# Crystals of three elements: transverse speed of sound, longitudinal speed of sound and elastic constant C11

This table lists the transverse speed of sound, longitudinal speed of sound and elastic constant C11 of 17 crystals of three elements, calculated with r2SCAN in the unnamed code.

| crystal | transverse speed of sound (km/s) | longitudinal speed of sound (km/s) | C11 (GPa) |
|---|---|---|---|
| TaV2N3 (R32) | 5.1 | 8.46 | 642.03 |
| MgTiO3 (R-3) | 4.9 | 8.85 | 344.98 |
| WMo3N4 (P-6m2) | 4.7 | 7.94 | 662.40 |
| Ca2Ti2O5 (P4/mmm) | 4.5 | 8.14 | 335.07 |
| ZrSF2 (P4/mmm) | 3.7 | 7.00 | 235.29 |
| AlCo2W (P4/mmm) | 3.7 | 6.33 | 487.57 |
| TiAl2Ag (P4/mmm) | 3.5 | 6.17 | 192.50 |
| GaInO3 (R-3) | 3.4 | 6.68 | 344.95 |
| ZrWN (P3m1) | 3.3 | 5.96 | 419.71 |
| YInO3 (R32) | 3.2 | 6.36 | 272.11 |
| YAgSi (P-62m) | 3.1 | 5.28 | 160.57 |
| BaHfS3 (cubic perovskite) | 2.9 | 5.12 | 164.71 |
| HgReO3 (cubic perovskite) | 2.5 | 5.33 | 367.43 |
| PdSnH6 (R-3) | 2.2 | 3.14 | 40.59 |
| YPdBi (half-Heusler) | 2.2 | 3.98 | 138.84 |
| PdPtGe (I-4m2) | 1.9 | 4.31 | 219.70 |
| CdHg2S3 (P3m1) | 1.5 | 3.49 | 86.09 |

Across the table, the longitudinal speed of sound mostly rises with the transverse speed of sound, though not in every case. The tendency does not hold for AlCo2W and GaInO3. Although the transverse speed of sound of AlCo2W is higher (3.7 km/s compared with 3.4 km/s), its longitudinal speed of sound, 6.33 km/s, is lower than that of GaInO3, 6.68 km/s. TiAl2Ag and YInO3 also do not follow the tendency. The transverse speed of sound of TiAl2Ag is 3.5 km/s and that of YInO3 is 3.2 km/s, so TiAl2Ag has the higher transverse speed of sound. Its longitudinal speed of sound, however, is 6.17 km/s, which is lower than the 6.36 km/s of YInO3. The mean transverse speed of sound is 2.1 km/s for the 3 crystals that contain palladium and 3.6 km/s for the rest of the table. The transverse speed of sound ranges from 1.5 km/s for CdHg2S3 to 5.1 km/s for TaV2N3.